**Debye temperature, minimum optical phonon frequency and elastic constant C13 for crystals of space group I4/mcm**

The Debye temperature, minimum optical phonon frequency and elastic constant C13 below were calculated for 9 crystals of space group I4/mcm with PET-OMAD-S, using UPET.

| crystal | elastic Debye temperature (K) | min. optical phonon at Γ (cm⁻¹) | C13 (GPa) |
|---|---|---|---|
| Ta2Co | 288.6 | 96 | 145.8 |
| Nb5Sn3 | 372.6 | 83 | 89.9 |
| Sr5Ge3H | 237.6 | 29 | 22.2 |
| Zr2Fe | 237.3 | 96 | 77.9 |
| Mn2B | 749.9 | 243 | 207.9 |
| Ti5AlSb2 | 405.2 | 78 | 58.8 |
| RbInTe2 | 131.4 | 34 | 12.6 |
| K4PbTe3 | 134.7 | −56 | 13.9 |
| Cr2B | 782.6 | −141 | 183.0 |

Debye temperature ranges from 131.4 K for RbInTe2 to 782.6 K for Cr2B. By and large, the crystals with the higher Debye temperature are also those with the higher elastic constant C13. Against this tendency, the Debye temperature of Ti5AlSb2 exceeds that of Ta2Co (405.2 K against 288.6 K), while its elastic constant C13 is lower: 58.8 GPa against 145.8 GPa.

The table gives imaginary frequencies with a minus sign. Their presence means that the structure is not stable in this form.